# Crystals that contain copper, computed elastic constant C11, elastic constant C44 and shear modulus

For 10 crystals that contain copper, the elastic constant C11, elastic constant C44 and shear modulus were calculated with MACE-MPA-0 using MACE. The results are collected in the following table. The column for mean atomic mass requires no calculation of the kind described above. It is determined by the formula.

| crystal | C11 (GPa) | mean atomic mass (u) | C44 (GPa) | shear modulus (GPa) |
|---|---|---|---|---|
| CuI (zinc blende) | 49.3 | 95 | 19.3 | 13.8 |
| YFeNi3Cu (P-6m2) | 223.0 | 64 | 61.0 | 64.8 |
| CoCuPt (I4mm) | 309.4 | 106 | 104.0 | 78.1 |
| Al4Cu (R-3m) | 120.5 | 34 | 31.6 | 27.8 |
| TaCu3 (Cu3Au type) | 135.7 | 93 | 53.8 | 23.5 |
| Cs3CuF5 (P4/mbm) | 33.8 | 62 | 1.8 | 5.5 |
| TaAlCuAg (F-43m) | 155.0 | 95 | 80.4 | 27.0 |
| AlNiCu (I4mm) | 149.1 | 50 | 101.8 | 37.6 |
| MnCuS2 (R-3m) | 80.6 | 46 | 21.3 | 31.6 |
| Cu2GeO4 (I-42m) | 183.4 | 38 | 32.5 | 35.8 |

CoCuPt shows the highest elastic constant C11, 309.4 GPa, whereas Cs3CuF5 shows the lowest, 33.8 GPa. A higher elastic constant C44 generally goes together with a higher elastic constant C11 in this table. The tendency does not hold for AlNiCu and YFeNi3Cu. Although the elastic constant C44 of AlNiCu is higher (101.8 GPa, compared with 61.0 GPa), its elastic constant C11 of 149.1 GPa is lower than the 223.0 GPa of YFeNi3Cu.